Computed formation energy and band gap for crystals of space group Cm that contain nitrogen

For 8 crystals of space group Cm that contain nitrogen I have computed the formation energy and band gap with LDA, using Quantum ESPRESSO. The results are collected in the table below. Unlike the other columns, the mean atomic mass requires no calculation of the kind described here, since it is fixed by the formula.

| crystal | formation energy (eV/atom) | band gap (eV) | mean atomic mass (u) |
|---|---|---|---|
| AlGaB3P3N2 | −0.3742 | 0.0 | 25 |
| Al2B3P3N2 | −0.5180 | 0.0 | 21 |
| GaB2AsN2 | −0.3854 | 0.1 | 32 |
| ScIn3N4 | −0.6367 | 0.8 | 56 |
| YSc2AlGaIn3N8 | −0.9959 | 1.2 | 46 |
| Y3Al2In3N8 | −1.0735 | 1.4 | 49 |
| Al3B5N8 | −1.1645 | 1.7 | 15 |
| ScAl2N3 | −1.7532 | 3.7 | 23 |

- Averaged over the 4 crystals that contain boron, the band gap is 0.5 eV. For the remaining crystals the mean is 1.8 eV.
- I find that formation energy and band gap tend to move in opposite directions: where the formation energy is higher, the band gap is usually smaller.
- I note an exception in GaB2AsN2 and Al2B3P3N2. Although GaB2AsN2 has a higher formation energy (−0.3854 eV/atom) than Al2B3P3N2 (−0.5180 eV/atom), its band gap of 0.1 eV is larger than the 0.0 eV found for Al2B3P3N2.

Some of these crystals exist only on paper, and calculations of this kind cannot settle whether all of them can be made.